# Computed density, lattice parameter a and maximum zone-centre phonon frequency without LO shift across crystals with the Heusler structure

Using MACE with MACE-MPA-0, we calculated the density, lattice parameter a and maximum zone-centre phonon frequency without LO shift of 11 crystals with the Heusler structure. The results are tabulated here.

| crystal | density (g/cm³) | a (Å) | max. phonon at Γ, no LO shift (cm⁻¹) |
|---|---|---|---|
| ZrFe2C | 7.9 | 5.6623 | 238.8 |
| TiCo2Ge | 8.1 | 5.8043 | 245.9 |
| FeCoNi2 | 8.4 | 5.6729 | 223.1 |
| VRuGe2 | 8.7 | 6.1005 | 138.5 |
| ZnCo2As | 8.8 | 5.7944 | 208.4 |
| Ni2AgSn | 9.7 | 6.1777 | 165.9 |
| CdFe2Hg | 10.7 | 6.4197 | 171.7 |
| TaZn2Ru | 11.6 | 6.1782 | 210.3 |
| LaTiPt2 | 11.8 | 6.8802 | 127.3 |
| MgAlIr2 | 12.6 | 6.1174 | 336.0 |
| FePd2Ir | 12.8 | 6.2142 | 156.1 |

Across the set, density spans 7.9 g/cm³ (ZrFe2C) to 12.8 g/cm³ (FePd2Ir). The data show a tendency for lattice parameter a to be larger where density is higher. An exception is MgAlIr2, whose density of 12.6 g/cm³ exceeds that of CdFe2Hg (10.7 g/cm³), yet whose lattice parameter a (6.1174 Å) is smaller than that of CdFe2Hg (6.4197 Å). The 3 crystals that contain cobalt have a mean density of 8.4 g/cm³, the others 10.7 g/cm³.